The following table gathers the minimum direct gap and lattice parameter a of 8 crystals of space group Fm-3m that contain iodine. All values come from calculations with PBEsol, carried out in VASP 6.6.1.

| crystal | minimum direct gap (eV) | a (Å) |
|---|---|---|
| K2PtI6 | 0.19 | 11.0612 |
| K2ScCuI6 | 1.70 | 11.2999 |
| K2LuCuI6 | 1.73 | 11.4459 |
| Cs2HfI6 | 2.04 | 11.5194 |
| Na2LuAgI6 | 2.08 | 11.6705 |
| K2LuAuI6 | 1.27 | 11.7145 |
| K2LiBiI6 | 2.24 | 11.8144 |
| Na6CdI8 | 2.55 | 12.7386 |

- On the whole, crystals with a larger lattice parameter a also tend to have a larger minimum direct gap, although the trend is not without exceptions.
- The tendency does not hold for K2LuAuI6 and K2LuCuI6. With a larger lattice parameter a (11.7145 Å against 11.4459 Å), K2LuAuI6 still has a smaller minimum direct gap (1.27 eV against 1.73 eV).
- Of the crystals in the table, Na6CdI8 has the largest lattice parameter a, 12.7386 Å, and K2PtI6 the smallest, 11.0612 Å.
- If we separate out the 5 crystals that contain potassium, their mean lattice parameter a comes to 11.4672 Å, compared with 11.9762 Å for the others.